For this table we calculated the band gaps of 16 crystals that contain phosphorus, using PBE as implemented in GPAW. Before these calculations, the crystal structures had been relaxed with LDA. No calculation was needed for the mean atomic mass, because it is set by the formula of each crystal.

<table>
<tr><th>crystal</th><th>structure</th><th>mean atomic mass (u)</th><th>band gap (eV)</th></tr>
<tr><td>In6Sb2As3P</td><td>Pmm2</td><td>99</td><td>0.0</td></tr>
<tr><td>TaWMoP3</td><td>P3m1</td><td>92</td><td>0.0</td></tr>
<tr><td>Os2P2NCl</td><td>Pc</td><td>82</td><td>0.2</td></tr>
<tr><td>WP2</td><td>Cmc2_1</td><td>82</td><td>0.0</td></tr>
<tr><td>In3AsP2</td><td>P6_3mc</td><td>80</td><td>0.4</td></tr>
<tr><td>YZn3As2P</td><td>P-6m2</td><td>67</td><td>0.7</td></tr>
<tr><td>Ga2AsP</td><td>P3m1</td><td>61</td><td>1.1</td></tr>
<tr><td>Al6Sb2As3P</td><td>Pmm2</td><td>55</td><td>0.8</td></tr>
<tr><td>Ga7InP8</td><td>P3m1</td><td>53</td><td>1.0</td></tr>
<tr><td>GaP</td><td>R-3m</td><td>50</td><td>0.8</td></tr>
<tr><td>GaP</td><td>zinc blende</td><td>50</td><td>1.6</td></tr>
<tr><td>AlGa3PN3</td><td>P3m1</td><td>39</td><td>0.0</td></tr>
<tr><td>Cs2Zn2B2As3PO16</td><td>P1</td><td>36</td><td>4.0</td></tr>
<tr><td>CsZnBP2O8</td><td>P-1</td><td>31</td><td>5.4</td></tr>
<tr><td>ScGa2PO7</td><td>Cm</td><td>30</td><td>4.2</td></tr>
<tr><td>Sc2GaPO7</td><td>Cm</td><td>28</td><td>4.7</td></tr>
</table>

Looking at band gap and mean atomic mass side by side, most crystals with a larger band gap show a lower mean atomic mass. The trend does not hold for Ga2AsP and AlGa3PN3. Ga2AsP has a larger band gap than AlGa3PN3 (1.1 eV and 0.0 eV). Its mean atomic mass of 61 u is still higher than the 39 u of AlGa3PN3. Averaged over the 4 crystals that contain oxygen, the band gap is 4.6 eV. For the remaining crystals it is 0.6 eV.